## Films that contain selenium: net spin moment per atom and work function

The table below lists the net spin moment per atom and work function of 9 films that contain selenium, as calculated with PBE in VASP. Before the calculations, the structures were relaxed with PBEsol.

```
crystal                             film  net moment per atom (μB)  work function (eV)
VSe(11-20)        7 Å, Se at the surface                     1.060               4.310
V2SeS(11-20)       7 Å, S at the surface                     1.053               4.385
Fe3TeSe2(10-10)  10 Å, Te at the surface                     0.933               4.551
V2PSe(11-20)       7 Å, P at the surface                     0.791               4.833
FeSe(10-10)      10 Å, Se at the surface                     0.987               4.904
V5Se2O8(100)     11 Å, Se at the surface                     0.341               5.116
Fe3Se2S(10-10)    10 Å, S at the surface                     1.035               5.132
Cr2SeO3(100)      9 Å, Se at the surface                     0.693               5.331
Ti3SeO5(110)     10 Å, Se at the surface                     0.028               5.460
```

Among the crystals in the table, VSe(11-20) has the largest net spin moment per atom, at 1.060 μB, while Ti3SeO5(110) has the smallest, at 0.028 μB. As a rule, those crystals whose net spin moment per atom is larger have a work function that is smaller. An exception is Fe3Se2S(10-10) compared with V2PSe(11-20). Its net spin moment per atom is larger: 1.035 μB versus 0.791 μB. Its work function is larger: 5.132 eV versus 4.833 eV.